# Crystals of space group Pmm2: shear moduli

This entry covers 7 crystals of space group Pmm2. Their shear moduli come from PET-OMAD-S calculations run in UPET. The column for the mean atomic mass is taken from the formula rather than from the calculations. Calculations of this type leave open whether every one of these crystals can be made, and some have only ever existed on paper.

```
crystal      mean atomic mass (u)  shear modulus (GPa)
BaCaAu2Si2                    105                   26
ZnAg6Sn                       104                   27
GaIn3Sb3N                      99                   20
Ta3NbSi4                       94                   59
Al2Ga2SbAs3                    67                   35
TaNb5C6                        60                  113
Ge5C7                          37                   95
```

The shear modulus ranges from 20 GPa for GaIn3Sb3N up to 113 GPa for TaNb5C6. In general, where the shear modulus is higher, the mean atomic mass is lower, with some exceptions. BaCaAu2Si2 and GaIn3Sb3N go against this: BaCaAu2Si2 has a shear modulus of 26 GPa and GaIn3Sb3N one of 20 GPa, but the mean atomic mass is 105 u for BaCaAu2Si2 and 99 u for GaIn3Sb3N, so that of BaCaAu2Si2 is higher.